For 13 crystals that contain hafnium, the table gives minimum direct gaps as calculated with optB86b-vdW in VASP 6.6.1. All structures come from an earlier relaxation with r2SCAN, a different method. The column of mean atomic mass follows from the formula alone.

| crystal | structure | minimum direct gap (eV) | mean atomic mass (u) |
|---|---|---|---|
| HfSiO4 | R-3m | 1.737 | 45.1 |
| HfSi2GeO8 | Pmmm | 1.787 | 36.3 |
| HfTi3O8 | Pmmm | 1.823 | 37.5 |
| HfSi7C8 | Pm | 1.839 | 29.4 |
| Ba3HfTi2O9 | Cmmm | 2.218 | 55.3 |
| BaHfAl2O6 | P4/mmm | 2.546 | 46.6 |
| HfSnO4 | R-3m | 2.848 | 60.2 |
| HfPbO3 | Amm2 | 2.875 | 86.7 |
| Ba2HfTiO6 | Amm2 | 3.013 | 59.7 |
| HfSnO4 | I4_1/a | 3.184 | 60.2 |
| KScHf2O6 | Amm2 | 3.676 | 53.7 |
| SrCaHf2O6 | I-42m | 4.259 | 58.1 |
| ZrHf3O8 | Amm2 | 4.522 | 62.9 |

Of the crystals in the table, ZrHf3O8 has the largest minimum direct gap, 4.522 eV, and HfSiO4 the smallest minimum direct gap, 1.737 eV. A tendency is clear: where the minimum direct gap is larger, the mean atomic mass is mostly higher too. Compare KScHf2O6 with HfSnO4 (R-3m): KScHf2O6 has the larger minimum direct gap, 3.676 eV against 2.848 eV, and still its mean atomic mass (53.7 u) is lower than that of HfSnO4 (R-3m) (60.2 u). HfSnO4 (R-3m) and HfPbO3 have nearly the same minimum direct gap, 2.848 eV and 2.875 eV, yet clearly different values of mean atomic mass: 60.2 u and 86.7 u.